# Calculated lattice parameter a and basal-plane product of resistivity and mean free path of crystals of space group P-6m2

For 11 crystals of space group P-6m2, the lattice parameter a and basal-plane product of resistivity and mean free path were calculated with PBEsol, using Quantum ESPRESSO 7.5. The table collects the results.

\begin{tabular}{lrr}
\hline
crystal & a (Å) & basal-plane product of resistivity and mean free path (×10⁻¹⁶ Ω m²) \\
\hline
CuRu3 & 2.6725 & 5.5 \\
ZrTi & 3.0381 & 14.9 \\
PtIr3 & 2.7277 & 4.6 \\
TiMoN2 & 2.8398 & 19.7 \\
RhRu3 & 2.6900 & 4.8 \\
TiAl & 2.9036 & 8.8 \\
Ta2NbCN2 & 2.9602 & 10.5 \\
TaMoN2 & 2.8894 & 9.1 \\
V2CN & 3.3915 & 14.6 \\
Ti2CN & 3.5218 & 21.7 \\
VW2N3 & 2.8160 & 7.5 \\
\hline
\end{tabular}

- There is a tendency for the lattice parameter a to be larger in crystals whose basal-plane product of resistivity and mean free path is larger.
- Compare TiMoN2 with Ta2NbCN2: a larger basal-plane product of resistivity and mean free path for TiMoN2 (19.7 ×10⁻¹⁶ Ω m² against 10.5 ×10⁻¹⁶ Ω m²) comes with a smaller lattice parameter a (2.8398 Å against 2.9602 Å).
- Among the 4 crystals that contain titanium, the mean basal-plane product of resistivity and mean free path is 16.3 ×10⁻¹⁶ Ω m². The other crystals give a mean of 8.1 ×10⁻¹⁶ Ω m².